# Results for crystals that contain aluminium: density, volume per atom and minimum direct gap

The table lists the density, volume per atom and minimum direct gap of 17 crystals that contain aluminium, calculated with rev-vdW-DF2 in VASP 6.6.1. The mean atomic mass is not a calculated result but follows from the formula.

```
crystal    structure  density (g/cm³)  mean atomic mass (u)  volume per atom (Å³)  minimum direct gap (eV)
AlClO           Pmmn             2.91                 26.14                  14.9                     5.92
ScAlCl6           R3             2.49                 35.58                  23.7                     3.74
Al2B3N5         Fmm2             2.50                 15.64                  10.4                     3.28
AlBN2             Pm             2.87                 16.45                   9.5                     3.07
Al2SeS            Cm             2.88                 41.25                  23.8                     2.31
Al2SeS           R3m             2.93                 41.25                  23.4                     2.28
AlGa2B3N6         R3             3.43                 23.57                  11.4                     2.23
AlSe             R3m             3.51                 52.98                  25.1                     1.89
AlIn3O6           R3             6.61                 46.74                  11.7                     1.78
AlTe            R-3m             4.08                 77.29                  31.4                     1.36
AlPSe4          I222             3.75                 62.31                  27.6                     1.23
Al2TeSe       P6_3mc             3.83                 65.13                  28.2                     1.21
AlB3P4          Pmm2             2.20                 22.91                  17.3                     0.96
AlAsPN          P3m1             3.36                 36.72                  18.1                     0.88
Sc3AlB2N6       Amm2             3.23                 22.29                  11.5                     0.64
AlInTeSe        P3m1             4.75                 87.09                  30.5                     0.34
Al3B3PN5       P-6m2             2.22                 17.87                  13.4                     0.22
```

- Where the volume per atom is larger, the mean atomic mass is usually higher too.
- Compare ScAlCl6 with AlIn3O6: the volume per atom is 23.7 Å³ against 11.7 Å³, while the mean atomic mass is 35.58 u against 46.74 u, so ScAlCl6 has the lower mean atomic mass despite the larger volume per atom.
- Likewise, the volume per atom of Al3B3PN5 is larger than that of AlGa2B3N6, 13.4 Å³ against 11.4 Å³, yet the mean atomic mass of Al3B3PN5 is lower, 17.87 u against 23.57 u.
- For the rest of the table the mean volume per atom is 17.3 Å³, compared with 30.0 Å³ for the 3 crystals that contain tellurium.
- AlTe has the largest volume per atom, 31.4 Å³, while AlBN2 has the smallest, 9.5 Å³.